**Calculated degree of spin polarisation near the Fermi level, formation energy and maximum atomic spin moment of crystals that contain rhodium**

Calculated values of degree of spin polarisation near the Fermi level, formation energy and maximum atomic spin moment are tabulated for 11 crystals that contain rhodium. The method is PBE and the program GPAW 26.7.0.

| crystal | structure | degree of spin polarisation (%) | formation energy (eV/atom) | max. spin moment of an atom (μB) |
|---|---|---|---|---|
| Mn2PdRh | P4/mmm | 44 | -0.1547 | 3.712 |
| MnRhBiAs | P3m1 | 6 | -0.0719 | 3.585 |
| ScFeRh | Imma | 4 | -0.5423 | 2.171 |
| CoRh | NiAs type | 27 | 0.0661 | 1.955 |
| FeRhBiAs | P3m1 | 44 | 0.0279 | 1.900 |
| Co2Rh | Immm | 48 | 0.0667 | 1.843 |
| Co3Rh | Pmm2 | 35 | 0.0337 | 1.840 |
| Co2NiRh | P3m1 | 49 | 0.0482 | 1.831 |
| Co4AgRh | P-6 | 66 | 0.2199 | 1.828 |
| Co2RhRu | Cm | 1 | 0.0970 | 1.464 |
| CoRhRu | Imm2 | 19 | 0.0891 | 0.999 |

The maximum atomic spin moment tends to fall as the formation energy rises. Compare CoRh with Co3Rh: the formation energy is 0.0661 eV/atom and 0.0337 eV/atom respectively, so CoRh has the higher formation energy, yet its maximum atomic spin moment is larger (1.955 μB against 1.840 μB). Co4AgRh has the highest formation energy in the table (0.2199 eV/atom) and ScFeRh the lowest (-0.5423 eV/atom). Averaged over the 7 crystals that contain cobalt, the formation energy is 0.0887 eV/atom, against -0.1852 eV/atom for the rest.